For 12 crystals of space group P3m1 that contain selenium, the formation energy, density and volume per atom were calculated with rVV10 using the unnamed plane-wave code and are given below.

```
crystal,formation energy (eV/atom),density (g/cm³),volume per atom (Å³)
GaGe2SbTe4Se,-0.14,5.9,28.9
Si2Te5SeC,0.54,5.5,26.2
HfSnTe2Se2,-0.57,6.6,29.7
Ti3WTe3Se5,-0.64,6.3,24.3
MoSnSe2S2,-0.35,5.4,22.3
Nb3WTe6Se2,-0.35,7.2,26.5
Zr3WSe6S2,-1.01,5.7,24.0
ScGe2SbSe5,-0.64,5.2,25.1
Ti3VSe2S6,-1.13,3.8,20.0
TiSnSeS3,-0.86,4.2,22.7
NbMoSe3S,-0.76,5.9,21.4
WSnSe4,-0.16,7.0,24.5
```

With 29.7 Å³, HfSnTe2Se2 shows the largest volume per atom. Ti3VSe2S6 shows the smallest, with 20.0 Å³. A higher formation energy mostly goes with a larger volume per atom. Compared with HfSnTe2Se2, Si2Te5SeC has a higher formation energy, 0.54 eV/atom against -0.57 eV/atom, and nevertheless a smaller volume per atom, 26.2 Å³ against 29.7 Å³. For the 5 crystals that contain sulfur, the volume per atom averages 22.1 Å³, compared with 26.5 Å³ for the rest. The calculations leave open whether every crystal listed can be made. A number of them have not been realised outside computation.